I used VASP with PBE to calculate the volume per atom, maximum atomic spin moment and formation energy of the 19 crystals of three elements in this table.

\begin{tabular}{lrrrr}
\hline
crystal & structure & volume per atom (Å³) & max. spin moment of an atom (μB) & formation energy (eV/atom) \\
\hline
EuMnSb2 & I4/mmm & 25.68 & 6.51 & -0.50 \\
MnSnSe3 & R3 & 24.80 & 4.00 & -0.38 \\
Ti5VSn3 & P6\_3/mcm & 18.12 & 0.00 & -0.28 \\
La2Ni3Ge5 & Ibam & 17.91 & 0.00 & -0.68 \\
Y3Mn4Si4 & Immm & 17.02 & 2.49 & -0.52 \\
Hf3MoSi4 & Pm & 16.44 & 0.43 & -0.63 \\
BaMn9As5 & P6\_3/mmc & 15.86 & 2.31 & -0.21 \\
La2CrC4 & Ibam & 15.40 & 0.81 & -0.10 \\
Ni2SiGe2 & P6\_3/mmc & 14.43 & 0.00 & -0.23 \\
Sc4Mn3Fe5 & P6\_3/mmc & 13.96 & 1.69 & -0.21 \\
GdGaO3 & C2/m & 13.35 & 6.77 & -2.53 \\
Co7As2P5 & Cmc2\_1 & 12.51 & 0.00 & -0.45 \\
Zn3CuO4 & Cm & 12.30 & 0.56 & -1.15 \\
Co9Rh2Ir & P-62m & 11.98 & 1.77 & 0.05 \\
MnTlO3 & R3c & 11.55 & 3.30 & -1.15 \\
Fe8CN & Fm-3m & 10.87 & 2.99 & 0.04 \\
V3C2F & P-4m2 & 10.39 & 0.65 & -0.57 \\
Cr2RhB2 & Pnnm & 9.65 & 0.04 & -0.36 \\
MnMoN2 & P-6m2 & 9.61 & 2.80 & -0.31 \\
\hline
\end{tabular}

Averaged over the 7 crystals that contain manganese, the maximum atomic spin moment is 3.30 μB. For the rest it is 1.17 μB. Set side by side, the formation energies and maximum atomic spin moments of these crystals show no clear pattern.

With PBE the volumes usually come out slightly larger than measured, and the densities slightly too low as a result.